# Crystals that contain sulfur: minimum direct gaps

The minimum direct gaps given here for 12 crystals that contain sulfur are computed values. They come from TPSS calculations carried out with Quantum ESPRESSO. The crystal structures were relaxed beforehand with r2SCAN. The mean atomic mass in the table comes from the formula alone. No calculation was needed for it.

```
crystal     structure  minimum direct gap (eV)  mean atomic mass (u)
PtS          P4_2/mmc                    0.622                 113.6
Cd3HgS4          P3m1                    0.715                  83.3
CdS            P6_3mc                    1.314                  72.2
KTaS3             R3m                    1.848                  63.2
MgCd2S3        P6_3mc                    1.838                  57.6
Cs2LiVS4         Fddd                    1.786                  56.5
Rb2TiCu2S4   P4_2/mcm                    1.997                  52.7
ZnS            P6_3mc                    2.386                  48.7
KLaSiS4        P2_1/m                    2.874                  47.8
ZrTiS4           C2/m                    0.975                  44.6
NaS             P-62m                    1.948                  27.5
Li5PS4Cl2        Amm2                    3.063                  22.1
```

The minimum direct gap of Li5PS4Cl2 is the largest in this set, at 3.063 eV. At the other end, PtS has a minimum direct gap of 0.622 eV. Minimum direct gap and mean atomic mass tend to move in opposite directions. Where the minimum direct gap is larger, the mean atomic mass is usually lower. An example against the trend is KTaS3. Its minimum direct gap of 1.848 eV exceeds the 0.975 eV of ZrTiS4. Its mean atomic mass of 63.2 u is nonetheless higher than that of ZrTiS4, which is 44.6 u. The tendency also fails for ZnS compared with NaS. The minimum direct gap is 2.386 eV for ZnS and 1.948 eV for NaS, so ZnS has the larger minimum direct gap. The mean atomic mass is 48.7 u for ZnS and 27.5 u for NaS, so that of ZnS is higher.